**Change in volume per atom and substitution energy computed for selenium-doped crystals**

What follows is a table of change in volume per atom and substitution energy for 12 selenium-doped crystals, computed with PBEsol in VASP.

```
crystal,crystal structure,defect,change in volume (%),substitution energy (eV)
Zr2CN,R-3m,"Se-doped, cell of 28 atoms",4.412,3.47
Cs2YAgCl6,Fm-3m,"Se-doped, cell of 30 atoms",0.800,2.87
InAlN2,R3m,"Se-doped, cell of 28 atoms",5.569,2.79
ScInN2,P4/mmm,"Se-doped, cell of 32 atoms",4.929,2.39
AgBr,rock salt,"Se-doped, cell of 32 atoms",0.012,1.01
AlGa2P3,P6_3mc,"Se-doped, cell of 36 atoms",0.924,0.59
Al3Sb2P,I-4m2,"Se-doped, cell of 30 atoms",1.109,0.29
CaPbS2,R-3m,"Se-doped, cell of 28 atoms",0.837,0.23
HgTe,zinc blende,"Se-doped, cell of 32 atoms",-1.105,-0.06
Al2Ga2SbAs3,Pmm2,"Se-doped, cell of 32 atoms",-0.430,-0.33
Sc6NiTe2,P-62m,"Se-doped, cell of 27 atoms",-1.539,-0.48
Mg3Ag2Te4,P-43m,"Se-doped, cell of 36 atoms",-1.359,-0.53
```

As a rough guide, the crystals whose change in volume per atom is larger are mostly also the ones whose substitution energy is higher. The tendency does not hold for Se-doped Al3Sb2P and Se-doped Cs2YAgCl6. Although Se-doped Al3Sb2P has a larger change in volume per atom (1.109 % against 0.800 %), its substitution energy (0.29 eV) is lower than that of Se-doped Cs2YAgCl6 (2.87 eV). Se-doped InAlN2 and Se-doped Zr2CN go against the trend as well. The change in volume per atom of Se-doped InAlN2 is larger (5.569 % compared with 4.412 %), but its substitution energy (2.79 eV) is lower than that of Se-doped Zr2CN (3.47 eV). The change in volume per atom ranges from -1.539 % for Se-doped Sc6NiTe2 up to 5.569 % for Se-doped InAlN2. These are neutral defects, with energies given for exchange of atoms with the pure elements.